### Calculated band gaps of crystals of space group P-3m1

Using GPAW with LDA, we calculated the band gaps of 11 crystals of space group P-3m1. The results are tabulated here. Prior to these calculations, the geometries were relaxed using rVV10. Mean atomic masses follow directly from the chemical formulae and were not computed.

| crystal | band gap (eV) | mean atomic mass (u) |
|---|---|---|
| Hf3VS8 | 0.00 | 70 |
| Sc4GeTe7 | 0.51 | 95 |
| GeBi2Sb2Te7 | 0.23 | 136 |
| ZrSn3Se8 | 0.19 | 90 |
| WTeSe | 0.60 | 130 |
| ZrVS4 | 0.00 | 45 |
| GeSb4Te7 | 0.15 | 121 |
| Ga2Ge2O5 | 0.63 | 41 |
| In2GeBi2Te7 | 0.00 | 134 |
| AlInAs2 | 0.00 | 73 |
| Ga2CuS4 | 0.00 | 47 |

Within this table, band gap gives little indication of mean atomic mass. A mean band gap of 0.00 eV is found for the 3 crystals that contain sulfur. The remaining crystals average 0.29 eV.

In general, LDA underestimates band gaps relative to measurement.